**Effective electron mass and band gap for single layers**

Calculated values of effective electron mass and band gap for 7 single layers follow. Method: PBE. Program: CP2K. The structures used here were first relaxed with r2SCAN.

```
crystal        electron mass (mₑ)  band gap (eV)
Zr8IBrN8Cl6                   0.3           1.86
Zr4IN4Cl3                     0.3           1.85
Zr4BrN4Cl3                    0.3           1.87
Pb3BiSb5Te12                  0.1           0.80
Pb3Bi5SbTe12                  0.1           0.94
Sb4Te3Se3                     0.1           0.58
Pb3Bi2Sb4Te12                 0.1           0.81
```

Of all entries, Zr4BrN4Cl3 shows the largest band gap (1.87 eV) and Sb4Te3Se3 the smallest band gap (0.58 eV). In most cases, the band gap is larger where the effective electron mass is larger. Averaged over the 3 crystals that contain chlorine, the band gap is 1.86 eV. Averaged over the others, it is 0.78 eV.